Values of density of states near the Fermi level and maximum atomic spin moment in films with (11-20) faces that contain copper

Using VASP 6.6.1 and r2SCAN, we obtained the density of states near the Fermi level and maximum atomic spin moment of 8 films with (11-20) faces that contain copper, listed in the table that follows. Structural relaxation was carried out separately, with PBEsol, ahead of these calculations.

\begin{tabular}{lrrrr}
\hline
crystal & crystal structure & film & DOS within 0.2 eV of the Fermi level (states/eV per atom) & max. spin moment of an atom (μB) \\
\hline
NiCu(11-20) & WC type & 4.9 Å & 0.771 & 0.8 \\
Ni3Cu2Ag(11-20) & – & 7 Å, Ag at the surface & 0.764 & 0.6 \\
NiCu3(11-20) & R-3m & 3.7 Å & 0.479 & 0.7 \\
CoNiCu(11-20) & P3m1 & 3.7 Å & 0.681 & 2.1 \\
CoCuPt(11-20) & P3m1 & 6.6 Å & 0.608 & 2.1 \\
Ni3Cu2Pt(11-20) & – & 7 Å, Pt at the surface & 0.869 & 0.9 \\
Ni3Cu2Ru(11-20) & – & 7 Å, Ru at the surface & 0.876 & 2.1 \\
CrCuSe2(11-20) & R3m & 7.4 Å & 0.180 & 3.4 \\
\hline
\end{tabular}

CrCuSe2(11-20) has the largest maximum atomic spin moment in the table, at 3.4 μB, and Ni3Cu2Ag(11-20) has the smallest maximum atomic spin moment, at 0.6 μB. In this table, the density of states near the Fermi level shows no clear dependence on the maximum atomic spin moment.